Point defects in crystals that contain phosphorus compared by change in volume per atom and distance to the site's neighbours

This entry collects the change in volume per atom and distance to the site's neighbours of 19 point defects in crystals that contain phosphorus. All values come from PET-OMAD-S calculations run in UPET 0.3.1.

| crystal | crystal structure | defect | change in volume (%) | mean distance to neighbours (Å) |
|---|---|---|---|---|
| GaIn3AsP3 | Pmm2 | 8.33% Cd | -0.2 | 2.5416 |
| InTlP2 | Cm | Cd-doped, −2% biaxial strain in the (11-20) plane, cell of 36 atoms | -0.1 | 2.5405 |
| TaWMo2P4 | Pmm2 | 25% B | -5.1 | 2.3543 |
| Ta2Nb2AsP3 | C2 | 25% Hf | 1.5 | 2.5922 |
| Ba2Ag2BiP | P-6m2 | 5.56% Cs | 0.8 | 3.6303 |
| GaP | zinc blende | 6.25% Se | 1.0 | 2.5191 |
| Ga2BP3 | Pm | Zn-doped, cell of 24 atoms | -0.6 | 2.2705 |
| Ga3SbAsP | P3m1 | 8.33% Sn | 2.2 | 2.6680 |
| ScP | rock salt | Ge-doped, cell of 32 atoms | 0.6 | 2.6752 |
| Ta2AsP | Imm2 | 5.56% Nb | 0.1 | 2.5660 |
| Al3Ga3As2PN3 | P31m | Zn-doped, cell of 36 atoms | -0.6 | 2.2039 |
| Ta4As3P | C2 | Si-doped, cell of 32 atoms | -0.2 | 2.5708 |
| Zn2Sn2AsP3 | C2 | 8.33% S, −1% biaxial strain in the (010) plane | 0.3 | 2.5031 |
| Ti2SbP | P6_3/mmc | 25% Cd | 0.4 | 2.9387 |
| Ga3As2P | P6_3mc | In-doped, cell of 36 atoms | 1.3 | 2.5819 |
| GaAlP2 | P-4m2 | C-doped, cell of 32 atoms | -3.1 | 2.0095 |
| SrCaZn4P4 | C2/m | Al-doped, cell of 30 atoms | 0.2 | 2.3920 |
| AlInP2 | P-4m2 | 12.5% Ge | 1.7 | 2.5051 |
| Al2GaInAs3P | Amm2 | Zn-doped, cell of 32 atoms | -0.2 | 2.4240 |

Sorting the table by distance to the site's neighbours shows the change in volume per atom changing in the same direction in most cases, if not in all. Among the crystals that break the pattern are Ti2SbP with 25% Cd and AlInP2 with 12.5% Ge, where a larger distance to the site's neighbours for Ti2SbP with 25% Cd (2.9387 Å against 2.5051 Å) goes with a smaller change in volume per atom (0.4 % against 1.7 %). At 2.2 %, the change in volume per atom of Ga3SbAsP with 8.33% Sn is the largest listed, whereas that of TaWMo2P4 with 25% B, at -5.1 %, is the smallest.